We calculate the electron affinity, ionisation energy and minimum direct gap of 9 films that contain zirconium with PBE in SIESTA, and the following table reports the results. A relaxation with PBEsol precedes these calculations and fixes the crystal structures.

| crystal | crystal structure | film | electron affinity (eV) | ionisation energy (eV) | minimum direct gap (eV) |
|---|---|---|---|---|---|
| ZrGeO4(100) | Cmmm | 13.1 Å | 6.502 | 7.5 | 1.0 |
| BaZrS3(001) | Pnma | 10.4 Å | 4.754 | 5.7 | 0.9 |
| ZrS2(001) | P2_1/c | 12.4 Å | 4.309 | 5.3 | 1.1 |
| Sr2ZrTiO6(100) | I4/m | 8.4 Å | 2.746 | 5.7 | 3.0 |
| ZrSiC2(11-20) | R3m | 9.9 Å | 2.483 | 3.3 | 0.9 |
| ZrHfO4(110) | I4_1/a | 5.4 Å | 2.242 | 5.1 | 2.9 |
| ZrO2(001) | P4_2/mnm | 8.1 Å | 1.975 | 4.9 | 3.0 |
| SrZrO3(001) | Pnma | 11.5 Å | 1.690 | 5.4 | 3.7 |
| BaLa2ZrO6(001) | P2_1/c | 6.0 Å | 1.340 | 4.4 | 3.1 |

A larger minimum direct gap tends to go with a smaller electron affinity in this table. One exception concerns ZrS2(001) and ZrSiC2(11-20): ZrS2(001) has the larger minimum direct gap, 1.1 eV compared with 0.9 eV, but its electron affinity, 4.309 eV, is larger than the 2.483 eV of ZrSiC2(11-20). The mean minimum direct gap is 2.8 eV among the 6 crystals that contain oxygen and 1.0 eV among the others.